Here we summarize PBEsol calculations in SIESTA 5.4.2 of the maximum atomic spin moments for 9 crystals that contain selenium. We took the structures as relaxed with PBE and did not relax them again. Unlike the other columns, the mean atomic mass is taken from the formula rather than calculated.

| crystal | max. spin moment of an atom (μB) | mean atomic mass (u) |
|---|---|---|
| RuPbSe4 (Cmmm) | 0.00 | 104.03 |
| V4SeS7 (R3m) | 0.96 | 42.26 |
| MnHgSe2 (R3m) | 4.53 | 103.37 |
| BaV2PbSe6 (P-6m2) | 1.09 | 92.02 |
| ZnCr2Se4 (spinel) | 3.18 | 69.32 |
| MnGe3Se3S (R3m) | 4.36 | 67.73 |
| MgMnSe2 (R3m) | 4.53 | 59.30 |
| CsCrP2Se7 (C2) | 2.87 | 72.70 |
| ZnCd2NiSe4 (Pm) | 1.26 | 83.10 |

A similar mean atomic mass does not mean a similar maximum atomic spin moment. For RuPbSe4 and MnHgSe2 the mean atomic mass is 104.03 u and 103.37 u, but the maximum atomic spin moment is 0.00 μB and 4.53 μB. In this table there is no clear relation between the mean atomic mass and the maximum atomic spin moment. The mean maximum atomic spin moment is 4.47 μB for the 3 crystals that contain manganese and 1.56 μB for all others.